Crystals of four elements: elastic constant C44, mean nearest-neighbour distance and Debye temperature

Calculated values of elastic constant C44, mean nearest-neighbour distance and Debye temperature for 14 crystals of four elements follow. Method: SevenNet-l3i5. Program: SevenNet 0.13.0.

```json
[
  {"crystal": "AlInBiP", "structure": "P3m1", "C44 (GPa)": 16.84, "mean nearest-neighbour distance (Å)": 2.5415, "elastic Debye temperature (K)": 201.2},
  {"crystal": "InNiAg2Au", "structure": "R3m", "C44 (GPa)": 23.14, "mean nearest-neighbour distance (Å)": 2.7725, "elastic Debye temperature (K)": 162.2},
  {"crystal": "CaZrPd2Sn2", "structure": "R3m", "C44 (GPa)": 21.78, "mean nearest-neighbour distance (Å)": 2.7331, "elastic Debye temperature (K)": 214.2},
  {"crystal": "MgZnCd2Te4", "structure": "P3m1", "C44 (GPa)": 11.17, "mean nearest-neighbour distance (Å)": 2.7892, "elastic Debye temperature (K)": 162.9},
  {"crystal": "LuNbGe2O8", "structure": "I-4m2", "C44 (GPa)": 70.04, "mean nearest-neighbour distance (Å)": 1.8305, "elastic Debye temperature (K)": 510.9},
  {"crystal": "LiTa2AuO6", "structure": "R3", "C44 (GPa)": 47.39, "mean nearest-neighbour distance (Å)": 2.0249, "elastic Debye temperature (K)": 347.8},
  {"crystal": "ZnIn2SnO6", "structure": "R-3", "C44 (GPa)": 44.76, "mean nearest-neighbour distance (Å)": 2.1139, "elastic Debye temperature (K)": 398.1},
  {"crystal": "Sr2FeBiO6", "structure": "P4/mmm", "C44 (GPa)": 58.76, "mean nearest-neighbour distance (Å)": 2.1801, "elastic Debye temperature (K)": 457.2},
  {"crystal": "Ga2InSbAs2", "structure": "P3m1", "C44 (GPa)": 19.63, "mean nearest-neighbour distance (Å)": 2.5582, "elastic Debye temperature (K)": 221.4},
  {"crystal": "InAg2AuPd", "structure": "R3m", "C44 (GPa)": 26.76, "mean nearest-neighbour distance (Å)": 2.8439, "elastic Debye temperature (K)": 158.9},
  {"crystal": "Ga2CuAuSe4", "structure": "I-4", "C44 (GPa)": 20.54, "mean nearest-neighbour distance (Å)": 2.4683, "elastic Debye temperature (K)": 190.2},
  {"crystal": "Ga2In3Sb3As2", "structure": "R3m", "C44 (GPa)": 14.54, "mean nearest-neighbour distance (Å)": 2.7039, "elastic Debye temperature (K)": 179.9},
  {"crystal": "GaHgSbSe", "structure": "R3m", "C44 (GPa)": 14.04, "mean nearest-neighbour distance (Å)": 2.5980, "elastic Debye temperature (K)": 164.4},
  {"crystal": "LuAlIn2O6", "structure": "R3", "C44 (GPa)": 67.81, "mean nearest-neighbour distance (Å)": 2.0206, "elastic Debye temperature (K)": 451.5}
]
```

Range of the elastic constant C44: from 11.17 GPa for MgZnCd2Te4 to 70.04 GPa for LuNbGe2O8. Where the elastic constant C44 is higher, the Debye temperature is usually higher too. One case against the trend: for InAg2AuPd the elastic constant C44 is 26.76 GPa and the Debye temperature is 158.9 K, for AlInBiP the elastic constant C44 is 16.84 GPa and the Debye temperature is 201.2 K. The higher elastic constant C44 here comes with the lower Debye temperature. The mean elastic constant C44 is 57.75 GPa among the 5 crystals that contain oxygen and 18.72 GPa among the others.